Density, volume per atom, minimum direct gap and effective electron mass of crystals that contain lithium

Below you'll find density, volume per atom, minimum direct gap and effective electron mass of 11 crystals that contain lithium, as calculated with PBE in VASP.

| crystal | structure | density (g/cm³) | volume per atom (Å³) | minimum direct gap (eV) | electron mass (mₑ) |
|---|---|---|---|---|---|
| LiAgSiO3 | Pmm2 | 4.045 | 13.06 | 1.5 | 0.48 |
| LiCuCl2 | P3m1 | 2.876 | 20.41 | 1.4 | 0.35 |
| Li2Al3AuO6 | C2/m | 5.086 | 10.55 | 2.6 | 0.70 |
| KLiSO | P3m1 | 1.841 | 21.22 | 0.7 | 0.84 |
| CsLiCrO4 | F-43m | 3.049 | 19.91 | 2.9 | 3.66 |
| Li4AgF5 | I4/mmm | 3.454 | 11.09 | 2.6 | 0.85 |
| LiBiO3 | R-3c | 7.051 | 12.43 | 0.6 | 0.54 |
| LiAgF2 | R-3m | 5.057 | 12.54 | 3.0 | 1.06 |
| KLi2AuO2 | Imm2 | 4.869 | 16.03 | 0.7 | 0.36 |
| Li2CdSiO4 | C222_1 | 3.748 | 12.09 | 2.9 | 0.48 |
| Na3Li2Cl5 | C2/m | 2.089 | 20.68 | 5.3 | 0.43 |

There is a tendency for density and volume per atom to move in opposite directions: where the density is higher, the volume per atom is usually smaller. An exception shows up with LiAgF2, whose density of 5.057 g/cm³ is higher than that of Li4AgF5 (3.454 g/cm³). Its volume per atom, 12.54 Å³, is nonetheless larger than the 11.09 Å³ of Li4AgF5.

Density is mean atomic mass over volume per atom. For LiAgF2 the mass is 38 u, for Li4AgF5 it is 23 u, and this gap is large enough that LiAgF2 is the denser crystal despite its larger volume per atom. Of all entries, KLiSO shows the largest volume per atom, 21.22 Å³, and Li2Al3AuO6 the smallest, 10.55 Å³.

Volumes calculated with PBE typically run slightly large, which pushes the densities slightly low.